# Calculated density and mean nearest-neighbour distance of crystals that contain gold

For 15 crystals that contain gold, we calculated density and mean nearest-neighbour distance with WC in GPAW. The results are in the table. Unlike the other columns, the mean atomic mass follows directly from the formula.

| crystal | structure | density (g/cm³) | mean nearest-neighbour distance (Å) | mean atomic mass (u) |
|---|---|---|---|---|
| AuPt | P4/mmm | 20.020 | 2.82 | 196 |
| Au7Sn | Fm-3m | 17.263 | 2.94 | 187 |
| LaAu3 | Fm-3m | 13.950 | 3.04 | 182 |
| AgAu3 | Cu3Au type | 16.862 | 2.90 | 175 |
| ZnAu3 | Cu3Au type | 16.439 | 2.86 | 164 |
| AuSn | rock salt | 11.582 | 2.82 | 158 |
| AuSn | Cmmm | 12.277 | 3.00 | 158 |
| AuSn | R-3m | 11.656 | 2.83 | 158 |
| InAu2Pd | P3m1 | 14.377 | 2.78 | 154 |
| In2Au | antifluorite | 10.115 | 2.83 | 142 |
| InAuSn2 | P-6m2 | 8.972 | 2.89 | 137 |
| AuPd3 | Cu3Au type | 13.946 | 2.79 | 129 |
| GaAuSe2 | I-42d | 7.202 | 2.48 | 106 |
| Al2Au | antifluorite | 7.649 | 2.61 | 84 |
| In2AgAuS4 | I-4 | 5.775 | 2.49 | 83 |

A higher density tends to go with a higher mean atomic mass. Compare AuPd3 and AuSn (rock salt). AuPd3 has a higher density (13.946 g/cm³, against 11.582 g/cm³ for AuSn (rock salt)), but a lower mean atomic mass (129 u, against 158 u). AuSn (rock salt) has heavier atoms but is less dense than AuPd3. The reason is that its atoms take up more room: 22.63 Å³ per atom against 15.37 Å³. Density is mean atomic mass over volume per atom. The density of LaAu3 is 13.950 g/cm³, close to the 13.946 g/cm³ of AuPd3. Yet the mean atomic mass is 182 u for LaAu3 and 129 u for AuPd3.